Computed minimum optical phonon frequency and electronic permittivity of crystals of space group Pm-3m

8 crystals of space group Pm-3m, each with its minimum optical phonon frequency and electronic permittivity. The numbers come from my PBEsol calculations in VASP 6.6.1.

| crystal | min. optical phonon at Γ (cm⁻¹) | electronic relative permittivity |
|---|---|---|
| Mg3BiH3 | −437.8 | 7.630 |
| Ba3SrTe4 | 41.1 | 6.276 |
| Mg3PH3 | −253.4 | 5.920 |
| Sr3CaSe4 | 65.5 | 5.528 |
| Ca3SbCl3 | 60.7 | 4.769 |
| Sr3SbCl3 | 44.4 | 4.559 |
| Sr3AsCl3 | 59.6 | 4.544 |
| Na3ClO | 75.6 | 2.933 |

Crystals with a higher minimum optical phonon frequency mostly have a lower electronic permittivity. Compare Sr3CaSe4 and Sr3SbCl3. The minimum optical phonon frequency of Sr3CaSe4 is higher (65.5 cm⁻¹ against 44.4 cm⁻¹), but its electronic permittivity, 5.528, is higher than that of Sr3SbCl3, 4.559. The minimum optical phonon frequency is highest for Na3ClO, with 75.6 cm⁻¹, and lowest for Mg3BiH3, with −437.8 cm⁻¹. Where the table shows a frequency below zero, the mode is imaginary. So the structure, in this form, is not stable.